**Computed Poisson's ratio, elastic constant C13, bulk modulus and formation energy of selected crystals that contain tellurium**

For 17 crystals that contain tellurium, the Poisson's ratio, elastic constant C13, bulk modulus and formation energy were calculated with PET-OMat-S using UPET 0.3.1, and the results are collected in the table below.

```
crystal             Poisson's ratio  C13 (GPa)  bulk modulus (GPa)  formation energy (eV/atom)
Rb2HfCdTe4 (P-6m2)            0.382       6.79                  15                       -0.58
LiCrTe2 (P-3m1)               0.180      18.72                  43                       -0.55
LuTlTe2 (R-3m)                0.253      21.43                  31                       -1.02
ZnCdTe2 (R3m)                 0.310      22.56                  37                       -0.45
MgZnTeSe (R3m)                0.311      23.27                  43                       -0.84
Mg5Te4S (R3m)                 0.348      23.58                  36                       -0.95
MgCd4Te4Se (R3m)              0.341      23.60                  36                       -0.57
ZnCd4Te4Se (R3m)              0.327      23.62                  37                       -0.48
Zn7Te5Se2 (R3m)               0.292      23.67                  45                       -0.52
Hg3TeS2 (P3m1)                0.362      28.39                  41                       -0.10
MnCuTe2 (P4/mmm)              0.340      28.95                  55                       -0.03
Mg3Cd2TeS4 (R3m)              0.340      34.09                  48                       -1.01
ThSbTe (P4/nmm)               0.290      39.87                  70                       -1.05
GaAuTe2 (R-3m)                0.306      44.10                  56                       -0.13
Zn5Te2S3 (I-4m2)              0.292      44.32                  56                       -0.63
NiSnTe2 (R-3m)                0.330      50.41                  59                       -0.13
TbLuTe2 (R-3m)                0.340      57.91                  62                       -1.21
```

There is a general tendency for the bulk modulus to rise with the elastic constant C13: a higher elastic constant C13 mostly goes with a higher bulk modulus. The trend does not hold everywhere. Compare MgCd4Te4Se and LiCrTe2, with an elastic constant C13 of 23.60 GPa and 18.72 GPa respectively. Although MgCd4Te4Se has the higher elastic constant C13, its bulk modulus of 36 GPa is lower than the 43 GPa found for LiCrTe2. The highest bulk modulus here is that of ThSbTe, 70 GPa, and the lowest is found for Rb2HfCdTe4, 15 GPa.